A table of net spin moments per atom for crystals that contain iron

We calculated the net spin moments per atom of 9 crystals that contain iron with r2SCAN, using the unnamed plane-wave code, and collected the results in the table below. The geometries used here had been relaxed with PBEsol first. Unlike the other columns, the mean atomic mass needs no calculation. The formula gives it.

| crystal | net moment per atom (μB) | mean atomic mass (u) |
|---|---|---|
| ScFeO3 (R32) | 1.00 | 30 |
| Fe2SiGe (P-6m2) | 0.87 | 53 |
| MnFeNi2 (Pmmm) | 0.00 | 57 |
| Fe3Co10Pd (P3m1) | 1.82 | 62 |
| FeCu2Se2S (P3m1) | 0.44 | 62 |
| Fe5Pd (P-3m1) | 2.38 | 64 |
| Ta3FeS6 (P6_322) | 0.10 | 79 |
| ZnFe2HgSb4 (P-3m1) | 0.41 | 108 |
| Fe3Co5Pt8 (Amm2) | 1.42 | 126 |

The range of net spin moment per atom runs from 0.00 μB for MnFeNi2 up to 2.38 μB for Fe5Pd. The mean atomic mass does not follow the net spin moment per atom in any clear way.